Films with (11-20) faces that contain selenium: ionisation energy, band gap and electron affinity

This table covers 18 films with (11-20) faces that contain selenium. Its columns give the ionisation energy, band gap and electron affinity, computed with PBE using Quantum ESPRESSO. The atoms were not relaxed in these runs. That step had been done before, with PBEsol.

```
crystal	crystal structure	film	ionisation energy (eV)	band gap (eV)	electron affinity (eV)
Ca4Sb2Se(11-20)	P-6m2	12.4 Å	3.6	0.877	2.742
ZnCdSeS(11-20)	P3m1	8.1 Å	6.0	1.998	3.959
Pb2TeSe(11-20)	R-3m	4.4 Å	4.7	1.282	3.419
ZnCd2Te2Se(11-20)	P3m1	8.8 Å	5.3	1.446	3.882
TlBiTeSe(11-20)	R3m	8.7 Å	4.6	0.877	3.686
Pb5SeS4(11-20)	R-3m	8.4 Å	4.6	1.259	3.324
Cd2TeSe(11-20)	P3m1	11.1 Å	5.4	1.311	4.089
ZnHgTeSe(11-20)	P3m1	8.6 Å	5.4	1.124	4.253
Y3Al3Se2O7(11-20)	–	8 Å, Se at the surface	6.9	2.646	4.266
MgZnSe2(11-20)	P3m1	8.2 Å	6.0	2.453	3.568
Pb2SeS(11-20)	R-3m	8.5 Å	4.6	1.193	3.400
Sn2TeSe(11-20)	R-3m	8.7 Å	4.5	0.561	3.925
SnPbSeS(11-20)	R3m	8.4 Å	4.4	0.944	3.490
Mg2TeSe(11-20)	–	9 Å, Se at the surface	6.1	2.705	3.357
MgCdSe2(11-20)	R-3m	7.9 Å	5.0	0.596	4.433
CaPbTeSe(11-20)	–	9 Å, Se at the surface	4.6	1.489	3.066
Y2SeC(11-20)	R-3m	7.4 Å	3.3	0.784	2.528
Mg2SeS(11-20)	R-3m	5.6 Å	4.6	0.454	4.154
```

The band gap and the ionisation energy tend to move together. A larger band gap usually comes with a higher ionisation energy. There can be exceptions. Not every pair follows this. For CaPbTeSe(11-20), the band gap is 1.489 eV, above the 1.124 eV of ZnHgTeSe(11-20). But the ionisation energy of CaPbTeSe(11-20) is 4.6 eV, which is lower than the 5.4 eV of ZnHgTeSe(11-20).